## Results for crystals of two elements: Fermi velocities

The table below lists the Fermi velocities of 10 crystals of two elements, calculated with PBEsol+SOC in Elk. These calculations start from structures that had already been relaxed with PBEsol. The mean atomic mass in the table is not a calculated result but follows directly from the chemical formula.

```
crystal             mean atomic mass (u)  mean Fermi velocity (×10⁵ m/s)
SiPb2 (fluorite)                     147                             7.2
GdIn (CsCl type)                     136                             2.3
NiSb (NiAs type)                      90                             5.9
MgAg3 (Cu3Au type)                    87                            12.5
CaIn (CsCl type)                      77                             8.4
TiRu (CsCl type)                      74                             6.9
VSi (Cmmm)                            40                             4.4
CoSi2 (fluorite)                      38                             7.6
VN (rock salt)                        32                             4.5
VC (rock salt)                        31                             4.8
```

The Fermi velocity ranges from 2.3 ×10⁵ m/s for GdIn to 12.5 ×10⁵ m/s for MgAg3. No clear trend links the mean atomic mass to the Fermi velocity across this set.